Computed band gaps in a set of crystals that contain zirconium

The table below lists band gaps for 6 crystals that contain zirconium, calculated with PBE0+D3(BJ) in the unnamed plane-wave code. Structural relaxation had been carried out earlier with PBE, not with the method of these calculations. Unlike the other columns, the mean atomic mass was not calculated but derived from the formula.

```
crystal,structure,band gap (eV),mean atomic mass (u)
SrCaZr2O6,Pmm2,5.7,40.61
SrZrO3,cubic perovskite,5.6,45.37
BaSr3Zr4O12,Im-3m,5.5,47.85
BaSrZr2O6,P4/mmm,5.5,50.34
Ba3SrZr4O12,Im-3m,5.4,52.82
BaZrO3,cubic perovskite,5.4,55.31
```

In general, the band gap is smaller where the mean atomic mass is higher.